**Density of states near the Fermi level and work function for a set of sheets that contain sulfur**

For 15 sheets that contain sulfur, we calculated the density of states near the Fermi level and work function using PBE as implemented in GPAW, and the results are collected here. All structures had been relaxed with PBE+D3(BJ) before these calculations.

| crystal | form | DOS within 0.2 eV of the Fermi level (states/eV per atom) | work function (eV) |
|---|---|---|---|
| NbSnS4 | 2 layers | 0.43 | 5.80 |
| ReMo3S8 | single layer | 0.42 | 4.31 |
| TaNbS4 | 2 layers | 0.74 | 6.08 |
| NbWS4 | 2 layers | 0.45 | 5.98 |
| ZrMo2S6 | single layer | 0.56 | 6.03 |
| NbMoS4 | 2 layers | 0.49 | 6.03 |
| TaS2 | 2 layers | 0.49 | 5.13 |
| InAsS4 | single layer | 0.35 | 5.98 |
| ReMoS4 | single layer | 0.52 | 4.48 |
| VS2 | 4 layers | 0.70 | 5.51 |
| TiSnSe3S | 3 layers | 0.22 | 5.70 |
| TaNbPdS6 | 2 layers | 0.16 | 5.61 |
| MoSO | 2 layers | 0.56 | 5.14 |
| MoSnS4 | 2 layers | 0.37 | 5.95 |
| TaSnSeS3 | 2 layers | 0.39 | 5.42 |

TaNbS4 shows the largest work function in the table, at 6.08 eV, while ReMo3S8 shows the smallest, at 4.31 eV. Here the work function and the density of states near the Fermi level appear largely unrelated. TaNbS4 and NbMoS4 are close in work function (6.08 eV, 6.03 eV) yet far apart in density of states near the Fermi level (0.74 states/eV per atom, 0.49 states/eV per atom). For the 5 crystals that contain niobium, the work function averages 5.90 eV. The other crystals average 5.37 eV.